## Table of shortest interatomic distance, width of the top valence band and minimum direct gap for elemental crystals

Below are shortest interatomic distance, width of the top valence band and minimum direct gap of 6 elemental crystals. All values were calculated in the unnamed plane-wave code with r2SCAN.

\begin{tabular}{lrrr}
\hline
crystal & shortest distance (Å) & top valence band width (eV) & minimum direct gap (eV) \\
\hline
Si (P6\_3/mmc) & 2.35 & 3.56 & 1.4 \\
Si (diamond) & 2.36 & 4.00 & 2.7 \\
C (diamond) & 1.54 & 8.75 & 5.9 \\
B (R-3m) & 1.67 & 2.22 & 2.0 \\
Ge (diamond) & 2.46 & 4.01 & 0.4 \\
Te (P3\_121) & 2.83 & 2.25 & 0.6 \\
\hline
\end{tabular}

At 5.9 eV, the minimum direct gap of C is the largest minimum direct gap in the table. At 0.4 eV, that of Ge is the smallest minimum direct gap. As the minimum direct gap rises, the shortest interatomic distance mostly falls. Si (diamond) is an exception: its minimum direct gap is larger than that of Si (P6_3/mmc) (2.7 eV against 1.4 eV), yet its shortest interatomic distance is larger (2.36 Å against 2.35 Å).